### Crystals of space group Pmn2_1 and their calculated density, band gap, volume per atom and formation energy

Below are the density, band gap, volume per atom and formation energy of 8 crystals of space group Pmn2_1. They were calculated with PBE+D3(BJ). The program was VASP.

| crystal | density (g/cm³) | band gap (eV) | volume per atom (Å³) | formation energy (eV/atom) |
|---|---|---|---|---|
| TaBiTe4 | 8.1 | 0.000 | 30.7 | -0.154 |
| BiSbS2Br2 | 5.8 | 1.699 | 26.5 | -0.680 |
| WMoTe4 | 8.9 | 0.000 | 24.5 | -0.165 |
| VInSe4 | 6.1 | 0.000 | 22.0 | -0.413 |
| WMoSe4 | 8.1 | 0.000 | 20.3 | -0.507 |
| W2TeS3 | 8.5 | 0.712 | 19.2 | -0.705 |
| WMoS4 | 6.4 | 0.000 | 17.6 | -0.794 |
| NbSbO4 | 5.0 | 2.591 | 15.3 | -2.085 |

The highest formation energy belongs to TaBiTe4. The lowest formation energy belongs to NbSbO4. In most cases, the crystal with the higher formation energy also has the larger volume per atom. VInSe4 and BiSbS2Br2 form an exception. VInSe4 has the higher formation energy of the two, with -0.413 eV/atom against -0.680 eV/atom. Its volume per atom, however, is smaller, with 22.0 Å³ against 26.5 Å³. In the series WMoS4 -0.794 eV/atom, WMoSe4 -0.507 eV/atom, WMoTe4 -0.165 eV/atom, one element is replaced by the next one down its group. The formation energy increases with each step.